The table collects calculated formation energy and shear modulus for 19 crystals of space group Pmmm that contain silicon. The method was MACE-MPA-0, and the program MACE 0.3.16.

<table>
<tr><th>crystal</th><th>formation energy (eV/atom)</th><th>shear modulus (GPa)</th></tr>
<tr><td>Zr2HfSiO8</td><td>-3.1877</td><td>65</td></tr>
<tr><td>Hf4TiSiGeSnO16</td><td>-2.9607</td><td>100</td></tr>
<tr><td>Hf2SiGeO8</td><td>-2.8260</td><td>105</td></tr>
<tr><td>HfSi2GeO8</td><td>-2.5950</td><td>138</td></tr>
<tr><td>TiSi2SnO8</td><td>-2.4839</td><td>122</td></tr>
<tr><td>HfSiGeSnO8</td><td>-2.3505</td><td>105</td></tr>
<tr><td>Ti3VSi4</td><td>-0.4685</td><td>49</td></tr>
<tr><td>Ti3TaSi4</td><td>-0.4597</td><td>58</td></tr>
<tr><td>Hf2TiNbSi4</td><td>-0.4373</td><td>48</td></tr>
<tr><td>Co2IrRuSi8</td><td>-0.4328</td><td>34</td></tr>
<tr><td>Co2PtRuSi8</td><td>-0.4292</td><td>33</td></tr>
<tr><td>ZrNbSiGe</td><td>-0.4050</td><td>56</td></tr>
<tr><td>Ti3TaSi2Ge2</td><td>-0.3981</td><td>49</td></tr>
<tr><td>Hf2TiTaSi4</td><td>-0.3934</td><td>45</td></tr>
<tr><td>Zn3Pt3Si2</td><td>-0.3135</td><td>18</td></tr>
<tr><td>CoPd3Si8</td><td>-0.2470</td><td>13</td></tr>
<tr><td>NiPd3Si8</td><td>-0.2152</td><td>19</td></tr>
<tr><td>CoNiSiGe</td><td>-0.1533</td><td>25</td></tr>
<tr><td>HfWSiGe</td><td>-0.0583</td><td>60</td></tr>
</table>

Crystals with a higher shear modulus mostly have a lower formation energy. Compare HfWSiGe with Co2PtRuSi8. The shear modulus of HfWSiGe is 60 GPa, that of Co2PtRuSi8 33 GPa, and yet the formation energy of HfWSiGe (-0.0583 eV/atom) is higher than that of Co2PtRuSi8 (-0.4292 eV/atom). TiSi2SnO8 and Zr2HfSiO8 also run against the tendency. Although the shear modulus of TiSi2SnO8 is higher (122 GPa, compared with 65 GPa for Zr2HfSiO8), its formation energy is higher, at -2.4839 eV/atom as opposed to -3.1877 eV/atom. Of all the crystals listed, HfWSiGe has the highest formation energy (-0.0583 eV/atom) and Zr2HfSiO8 the lowest (-3.1877 eV/atom). Dividing the table into the 6 crystals that contain oxygen and those that do not gives mean formation energy values of -2.7340 eV/atom and -0.3393 eV/atom respectively.